The lattice parameter a, density, net spin moment per atom and Fermi velocity of crystals of space group Cmmm that contain platinum

For 7 crystals of space group Cmmm that contain platinum, the lattice parameter a, density, net spin moment per atom and Fermi velocity were calculated with PBE using GPAW, and the results are collected in the table below.

<table>
<tr><th>crystal</th><th>a (Å)</th><th>density (g/cm³)</th><th>net moment per atom (μB)</th><th>mean Fermi velocity (×10⁵ m/s)</th></tr>
<tr><td>Fe2NiPt</td><td>5.2097</td><td>11.826</td><td>1.62</td><td>4.290</td></tr>
<tr><td>Co2NiPt</td><td>5.1193</td><td>12.491</td><td>1.14</td><td>3.176</td></tr>
<tr><td>Co2PdPt</td><td>5.3637</td><td>12.960</td><td>1.14</td><td>3.168</td></tr>
<tr><td>Co2PtRh</td><td>5.3694</td><td>13.072</td><td>1.21</td><td>3.065</td></tr>
<tr><td>CoNiPt2</td><td>5.4203</td><td>15.637</td><td>0.86</td><td>2.974</td></tr>
<tr><td>NiCu2Pt</td><td>5.2207</td><td>12.327</td><td>0.08</td><td>2.710</td></tr>
<tr><td>Ni3Pt</td><td>5.1620</td><td>12.546</td><td>0.57</td><td>2.420</td></tr>
</table>

Of the crystals in the table, Fe2NiPt has the largest net spin moment per atom (1.62 μB) and NiCu2Pt the smallest (0.08 μB). Crystals with a higher Fermi velocity tend to have a larger net spin moment per atom as well, although the relation is not strict. Compared with Co2PtRh, Co2NiPt has the higher Fermi velocity (3.176 ×10⁵ m/s against 3.065 ×10⁵ m/s) and nevertheless the smaller net spin moment per atom (1.14 μB against 1.21 μB), contrary to the tendency. PBE usually gives volumes slightly larger than measured ones, and therefore densities that are slightly too low.